# Densities of states near the Fermi level in crystals of three elements

Listed below are 17 crystals of three elements with their densities of states near the Fermi level, as computed with vdW-DF3-opt2 in Quantum ESPRESSO 7.5. The structures used here had been relaxed previously with a separate method, r2SCAN. The mean atomic mass is determined by the formula and requires no calculation.

\begin{tabular}{lrrr}
\hline
crystal & structure & mean atomic mass (u) & DOS within 0.2 eV of the Fermi level (states/eV per atom) \\
\hline
Ga4Sb3As & P3m1 & 89.89 & 0.040 \\
MgHg3O4 & Cmmm & 86.26 & 0.129 \\
CoPdO2 & R-3m & 49.34 & 0.181 \\
InWO4 & Cmmm & 60.44 & 0.215 \\
Cd2TeSe & P4/nmm & 107.85 & 0.357 \\
ZrPdSi & P-62m & 75.24 & 0.441 \\
Ti3TaSi4 & Pmm2 & 54.61 & 0.472 \\
Ti3NbSi4 & Pmm2 & 43.61 & 0.508 \\
Ti3WSi4 & Pmm2 & 54.97 & 0.510 \\
Ta2CN & Cmc2\_1 & 96.98 & 0.518 \\
V2AlC & R3m & 35.22 & 0.542 \\
ScPdSi & P-62m & 59.82 & 0.570 \\
TiAl4Co & Amm2 & 35.79 & 0.580 \\
Nb4WMo5 & P4/mmm & 103.52 & 0.606 \\
ZnPdO2 & R-3m & 50.95 & 0.677 \\
TaPdSi & P-62m & 105.15 & 0.799 \\
Ta3NbRu4 & I4/mmm & 130.00 & 0.839 \\
\hline
\end{tabular}

The density of states near the Fermi level is highest for Ta3NbRu4, at 0.839 states/eV per atom, and lowest for Ga4Sb3As, at 0.040 states/eV per atom. The values show no systematic dependence of the mean atomic mass on the density of states near the Fermi level. The 4 crystals that contain tantalum have a mean density of states near the Fermi level of 0.657 states/eV per atom, the others a mean of 0.412 states/eV per atom.